For 9 crystals that contain oxygen we calculated the maximum atomic spin moment, density of states near the Fermi level and formation energy with PBE in VASP 6.6.1, and the table collects those values.

```
crystal    structure  max. spin moment of an atom (μB)  DOS within 0.2 eV of the Fermi level (states/eV per atom)  formation energy (eV/atom)
La2CrFeO6      Fm-3m                              3.80                                                      0.534                       -2.53
Ba2NbFeO6       Pmm2                              3.58                                                      0.234                       -2.50
KLaV2O6       P4/mmm                              0.91                                                      0.306                       -2.66
Co2CuO3       I4/mmm                              2.43                                                      1.214                       -0.53
NaScFe2O4     P4/mmm                              2.73                                                      0.509                       -1.82
FeCuTeO         P3m1                              3.43                                                      0.769                       -0.29
Ti2NiCuO6         R3                              1.57                                                      0.419                       -2.03
ScMnO3          R-3c                              3.64                                                      0.121                       -2.46
LaTiO3          P3m1                              0.87                                                      0.472                       -2.89
```

If you try to match formation energy against maximum atomic spin moment, nothing systematic comes out here. The 4 crystals that contain iron have a mean maximum atomic spin moment of 3.38 μB, and the rest have one of 1.88 μB.